Overview of minimum direct gap, electron affinity and ionisation energy in films with (110) faces

Below are the minimum direct gap, electron affinity and ionisation energy of 10 films with (110) faces. Every value was computed with RPBE using VASP. For the structures, we used geometries relaxed with PBE.

```
crystal        crystal structure                     film  minimum direct gap (eV)  electron affinity (eV)  ionisation energy (eV)
TiSiO4(110)               I4_1md                    8.8 Å                     2.32                   5.308                   7.626
K3Ag2Cl5(110)                  –  11 Å, Ag at the surface                     2.48                   4.478                   6.912
BeSiN2(110)                I-42d                    7.2 Å                     2.55                   3.580                   5.915
HfSiO4(110)                F-43m                    8.7 Å                     0.65                   5.151                   5.802
InN(110)             zinc blende                    3.6 Å                     1.20                   4.120                   5.290
CdTe(110)            zinc blende                   11.7 Å                     1.36                   3.848                   5.206
InAs(110)                      –  13 Å, As at the surface                     0.56                   4.227                   4.785
In3SbAs2(110)                  –  13 Å, Sb at the surface                     0.33                   4.112                   4.446
SrS(110)               rock salt                   12.8 Å                     2.22                   1.829                   4.050
ScN(110)               rock salt                    9.6 Å                     0.85                   2.720                   3.246
```

- Crystals with a larger electron affinity mostly show a higher ionisation energy as well, with some exceptions.
- This does not hold for InAs(110) and BeSiN2(110). The electron affinity of InAs(110) is larger (4.227 eV against 3.580 eV), but its ionisation energy of 4.785 eV is lower than the 5.915 eV of BeSiN2(110).
- The electron affinity is largest for TiSiO4(110) and smallest for SrS(110), at 5.308 eV and 1.829 eV respectively.